The band gap, ionisation energy and electron affinity of films with (100) faces

Listed below are the band gap, ionisation energy and electron affinity of 9 films with (100) faces, each of them calculated at the HISS level with the unnamed plane-wave code. The geometries were not relaxed anew here, but taken from an earlier relaxation with HSE06.

```
crystal          crystal structure    film  band gap (eV)  ionisation energy (eV)  electron affinity (eV)
Ga2O3(100)                    Pbcn  11.0 Å            5.1                   8.139                     3.1
Pb3O4(100)                    Pbam  10.2 Å            2.8                   7.046                     4.3
TaZn2N3(100)                Cmc2_1   9.7 Å            4.0                   6.656                     2.7
Cd3Hg2SeS4(100)              I-4m2   8.3 Å            2.1                   6.398                     4.3
InAg2BS4(100)                  I-4   5.5 Å            2.5                   6.252                     3.7
GaAg2BS4(100)                  I-4   5.5 Å            3.0                   6.214                     3.2
BaY2NiO5(100)                 Immm   7.5 Å            3.9                   5.240                     1.3
Cd2SiSnP4(100)                 I-4   5.8 Å            1.6                   5.238                     3.6
Sr2MgSb2(100)               Cmc2_1   7.1 Å            0.9                   4.121                     3.2
```

Within this set, Ga2O3(100) has the largest band gap, at 5.1 eV, whereas Sr2MgSb2(100) has the smallest band gap, at 0.9 eV. The band gap and the ionisation energy broadly move together in this set, so that crystals with a larger band gap mostly show a higher ionisation energy as well. BaY2NiO5(100) runs against this tendency: its band gap of 3.9 eV is larger than that of Cd3Hg2SeS4(100) (2.1 eV), yet its ionisation energy, 5.240 eV, is lower than the 6.398 eV found for Cd3Hg2SeS4(100). The 3 crystals that contain oxygen have a mean band gap of 3.9 eV, while the remaining ones have a mean of 2.4 eV.